Results for crystals of space group Pm-3m: Young's modulus, formation energy and Poisson's ratio

For 13 crystals of space group Pm-3m, the Young's modulus, formation energy and Poisson's ratio were calculated with r2SCAN, using the unnamed plane-wave code. The values are collected below.

```
crystal     Young's modulus (GPa)  formation energy (eV/atom)  Poisson's ratio
V4N3O                         330                     −1.2852            0.328
Hf3InN4                       314                     −1.2590            0.279
Ti4Fe8Sn3C                    269                      0.2089            0.289
CeZr3O8                       269                     −3.6610            0.312
Zn3CdO4                       177                     −1.3607            0.334
Yb4SeS3                       123                     −2.4107            0.180
La3InN                        112                     −1.0433            0.232
Ca3VSe4                        94                     −1.9058            0.220
Sr4TeS3                        75                     −2.2899            0.228
La3YN                          72                     −0.5635            0.271
Ca3GeP                         60                     −0.6853            0.240
Cs3RbF4                        29                     −2.8511            0.315
CsRb3H4                        19                     −0.2513            0.215
```

The formation energy is highest for Ti4Fe8Sn3C (0.2089 eV/atom) and lowest for CeZr3O8 (−3.6610 eV/atom). There is no clear connection here between the Young's modulus and the formation energy.